Calculated longitudinal speed of sound and transverse speed of sound for crystals of three elements

We look at 7 crystals of three elements. Their longitudinal speed of sound and transverse speed of sound were calculated with MACE-MPA-0. The code was MACE.

| crystal | structure | longitudinal speed of sound (km/s) | transverse speed of sound (km/s) |
|---|---|---|---|
| YSc4N5 | C2/m | 9.05 | 5.67 |
| YGaN2 | P4/mmm | 6.74 | 3.80 |
| PdPt3Si8 | C2/m | 5.61 | 2.77 |
| MgBi2O6 | P-42_1m | 4.84 | 2.50 |
| Zn5CuO6 | Cm | 5.61 | 2.48 |
| Ta6RhIr | Pm-3 | 5.01 | 2.33 |
| Pb4SeS3 | Pm-3m | 3.28 | 1.79 |

The highest longitudinal speed of sound in the table belongs to YSc4N5. The lowest belongs to Pb4SeS3. Longitudinal speed of sound and transverse speed of sound tend to go together. Where the longitudinal speed of sound is higher, the transverse speed of sound is usually higher too. Compare Zn5CuO6 with MgBi2O6. Zn5CuO6 has the higher longitudinal speed of sound: 5.61 km/s against 4.84 km/s. Its transverse speed of sound is lower, though: 2.48 km/s against 2.50 km/s.